We consider 18 crystals that contain strontium. Their volume per atom and formation energy were computed in ABINIT 10.8.3 at the LDA level and are listed below. Calculated with LDA, volumes are usually slightly too small. This makes the densities slightly too high. These calculations cannot tell us whether every crystal listed can be made. Some are known only on paper.

<table>
<tr><th>crystal</th><th>structure</th><th>volume per atom (Å³)</th><th>formation energy (eV/atom)</th></tr>
<tr><td>SrCaHf2O6</td><td>Imm2</td><td>12.569</td><td>−3.7995</td></tr>
<tr><td>SrHfO3</td><td>cubic perovskite</td><td>13.264</td><td>−3.7682</td></tr>
<tr><td>BaSrAl8</td><td>Cmmm</td><td>21.703</td><td>−0.2576</td></tr>
<tr><td>SrW2PbO8</td><td>I-4</td><td>13.938</td><td>−2.5972</td></tr>
<tr><td>SrHf2PbO6</td><td>Fm-3m</td><td>13.344</td><td>−3.3238</td></tr>
<tr><td>SrHfSe3</td><td>cubic perovskite</td><td>26.277</td><td>−1.4533</td></tr>
<tr><td>SrCaTe2</td><td>R-3m</td><td>32.260</td><td>−1.7515</td></tr>
<tr><td>Sr2NbAlO6</td><td>Fm-3m</td><td>11.339</td><td>−3.4345</td></tr>
<tr><td>SrHf2PbO6</td><td>P4/mmm</td><td>13.336</td><td>−3.3245</td></tr>
<tr><td>BaSr2Hg3</td><td>P-3m1</td><td>29.983</td><td>−0.6149</td></tr>
<tr><td>SrMo2PbO8</td><td>I-4</td><td>13.895</td><td>−2.4694</td></tr>
<tr><td>BaSrHfTiO6</td><td>Pmm2</td><td>12.756</td><td>−3.6557</td></tr>
<tr><td>SrZr2PbO6</td><td>Fm-3m</td><td>13.798</td><td>−3.1726</td></tr>
<tr><td>Sr2VAlO6</td><td>Fm-3m</td><td>10.472</td><td>−3.2856</td></tr>
<tr><td>Sr4TeO3</td><td>Pm-3m</td><td>22.221</td><td>−2.1369</td></tr>
<tr><td>SrTi2PbO6</td><td>Fm-3m</td><td>11.578</td><td>−3.1089</td></tr>
<tr><td>Sr2ZrTiO6</td><td>Fm-3m</td><td>12.519</td><td>−3.5946</td></tr>
<tr><td>Sr2ZrTiO6</td><td>P4mm</td><td>12.657</td><td>−3.5768</td></tr>
</table>

Crystals with a higher formation energy tend to have a larger volume per atom as well. The rule is not strict. Sr2VAlO6 is an exception. Its formation energy is higher than that of SrHfO3 (−3.2856 eV/atom against −3.7682 eV/atom). Yet its volume per atom, 10.472 Å³, is smaller than that of SrHfO3, 13.264 Å³. At the top of the range lies BaSrAl8, with a formation energy of −0.2576 eV/atom. At the bottom lies SrCaHf2O6, with −3.7995 eV/atom.